The following table summarises density and volume per atom for 10 crystals of two elements. The values were computed in GPAW at the PBEsol+D3 level. The mean atomic mass is not a result of the calculations but follows from the formula.

\begin{tabular}{lrrrr}
\hline
crystal & structure & density (g/cm³) & mean atomic mass (u) & volume per atom (Å³) \\
\hline
SnTe & rock salt & 6.76 & 123.2 & 30.24 \\
PdTe & NiAs type & 9.53 & 117.0 & 20.38 \\
Nb3Sn & Pm-3n & 9.40 & 99.4 & 17.55 \\
Al2Cu & P4/mmm & 4.19 & 39.2 & 15.54 \\
NbRu & CsCl type & 10.69 & 97.0 & 15.07 \\
CaO & rock salt & 3.48 & 28.0 & 13.36 \\
HfC & NiAs type & 13.07 & 95.3 & 12.10 \\
BP & zinc blende & 3.04 & 20.9 & 11.43 \\
CuO & P4/mmm & 6.18 & 39.8 & 10.69 \\
SiO2 & rutile & 4.21 & 20.0 & 7.89 \\
\hline
\end{tabular}

A higher mean atomic mass mostly goes with a larger volume per atom. One departure from this is found for HfC compared with Al2Cu. The mean atomic mass is higher for HfC (95.3 u against 39.2 u), but the volume per atom is smaller (12.10 Å³ against 15.54 Å³). Likewise, the tendency is not followed by CuO and CaO. A higher mean atomic mass is found for CuO than for CaO (39.8 u and 28.0 u, respectively), while the volume per atom of CuO, at 10.69 Å³, is smaller than that of CaO, at 13.36 Å³. The 3 crystals that contain oxygen have a mean volume per atom of 10.65 Å³, the others one of 17.47 Å³. The volume per atom is largest for SnTe, with 30.24 Å³, and smallest for SiO2, with 7.89 Å³.